Mean nearest-neighbour distance and band gap computed for crystals that contain hydrogen

Values of mean nearest-neighbour distance and band gap for 21 crystals that contain hydrogen follow. They were calculated with PBEsol in SIESTA 5.4.2.

```
crystal                    mean nearest-neighbour distance (Å)  band gap (eV)
Cs4NiPtH4 (P4/mmm)                                      2.1653           0.22
ZrH2 (I4/mmm)                                           2.0667           0.00
ScNbH2 (Pmmm)                                           1.9339           0.00
CsHSO4 (P2_1/c)                                         1.5775           5.72
NaH2N (I-4)                                             1.4005           1.94
Tl4NiPtH4 (P4/mmm)                                      1.9619           0.00
InHClF (Pmmm)                                           2.0978           0.00
AgHgH3 (cubic perovskite)                               2.0679           0.00
LaH (NiAs type)                                         2.6184           0.00
ScVH2 (Pmmm)                                            1.8256           0.00
PdH (rock salt)                                         2.0320           0.00
LuH2 (fluorite)                                         2.1462           0.00
BaSiBH (P3m1)                                           1.7996           0.00
ZrTiH4 (C2/m)                                           1.9317           0.00
La2H2C (I-4m2)                                          2.3861           0.00
ScH2 (fluorite)                                         2.0471           0.00
Cd2HgH6 (Immm)                                          1.9735           0.00
KH2N (I-4)                                              1.4818           1.90
KNaH2 (P4/mmm)                                          2.6323           2.30
ZrTiH2 (Pmmm)                                           1.9070           0.00
InHCl2 (P4/mmm)                                         2.2157           0.00
```

These entries show no clear dependence of the band gap on the mean nearest-neighbour distance. LaH and KNaH2 have nearly the same mean nearest-neighbour distance (2.6184 Å and 2.6323 Å) but a clearly different band gap (0.00 eV and 2.30 eV). The largest mean nearest-neighbour distance belongs to KNaH2, at 2.6323 Å. The smallest mean nearest-neighbour distance belongs to NaH2N, at 1.4005 Å.

With PBEsol, calculated band gaps tend to be smaller than measured values.